Ionisation energy, band gap and mean nearest-neighbour distance in films that contain mercury, calculated values

Below are 11 films that contain mercury. For each, the table gives ionisation energy, band gap and mean nearest-neighbour distance as calculated with r2SCAN in VASP 6.6.1.

```
crystal           crystal structure    film  ionisation energy (eV)  band gap (eV)  mean nearest-neighbour distance (Å)
MgBeHgS3(11-20)                P3m1   3.9 Å                     6.2          2.859                                 2.20
ZnHgSeS(11-20)                 P3m1   4.1 Å                     6.2          2.423                                 2.34
Cd4HgS5(11-20)                  R3m   4.1 Å                     6.1          2.212                                 2.46
HgS(110)                zinc blende  16.6 Å                     5.7          0.516                                 2.50
Zn5HgTe6(010)                    Cm   6.5 Å                     5.4          1.805                                 2.62
Hg2TeSe(11-20)                  R3m   9.1 Å                     5.3          0.888                                 2.66
Zn2CdHg3Te6(010)                 Cm  20.1 Å                     5.2          0.955                                 2.71
ZnHg4Te5(11-20)                 R3m   9.1 Å                     5.2          1.111                                 2.73
HgCdTe2(11-20)                  R3m   9.4 Å                     5.3          1.265                                 2.78
K4HgP2(11-20)                  R-3m  14.0 Å                     2.8          0.809                                 2.86
KHgSe(001)                     C2/m  21.7 Å                     3.4          1.014                                 2.94
```

MgBeHgS3(11-20) has the largest band gap in the table, 2.859 eV. HgS(110) has the smallest band gap, 0.516 eV. A higher ionisation energy mostly goes with a larger band gap in this table. HgS(110) goes against this: its ionisation energy is higher than that of ZnHg4Te5(11-20) (5.7 eV against 5.2 eV), yet its band gap is smaller (0.516 eV against 1.111 eV).